Crystals that contain barium: computed effective electron mass and mean nearest-neighbour distance

We calculate the effective electron mass and mean nearest-neighbour distance of 13 crystals that contain barium with PBEsol, using VASP 6.6.1, and collect the results in the table below.

| crystal | electron mass (mₑ) | mean nearest-neighbour distance (Å) |
|---|---|---|
| BaGa2As2 (P2_1/c) | 0.357 | 2.655 |
| BaSr2Ti3O9 (P4/mmm) | 0.550 | 2.114 |
| Ba3Sc2S6 (I4/mmm) | 0.937 | 2.625 |
| Ba3Hf2TiO9 (P-3m1) | 0.647 | 2.194 |
| BaSe2 (I4/mmm) | 0.716 | 2.708 |
| Ba2SrSn3O9 (P4/mmm) | 0.173 | 2.216 |
| Ba3VMnO8 (R3m) | 1.871 | 1.922 |
| Ba2CdN2 (I4/mmm) | 0.931 | 2.256 |
| Ba4ZrHfTi2O12 (I4/mmm) | 0.594 | 2.176 |
| Ba2GeTe3 (P-3m1) | 0.216 | 3.284 |
| Ba2BiSbO6 (R-3) | 0.366 | 2.188 |
| BaSrZrSnO6 (I-4) | 0.500 | 2.195 |
| BaLi2MgAs2O8 (P-3) | 0.493 | 1.858 |

The effective electron mass is largest for Ba3VMnO8, at 1.871 mₑ, and smallest for Ba2SrSn3O9, at 0.173 mₑ. For these crystals, knowing the mean nearest-neighbour distance tells us little about the effective electron mass. Ba2SrSn3O9 and Ba2CdN2 have nearly the same mean nearest-neighbour distance (2.216 Å and 2.256 Å), but clearly different values of the effective electron mass (0.173 mₑ and 0.931 mₑ). Whether each crystal can be made lies outside what these calculations show, and some exist only on paper.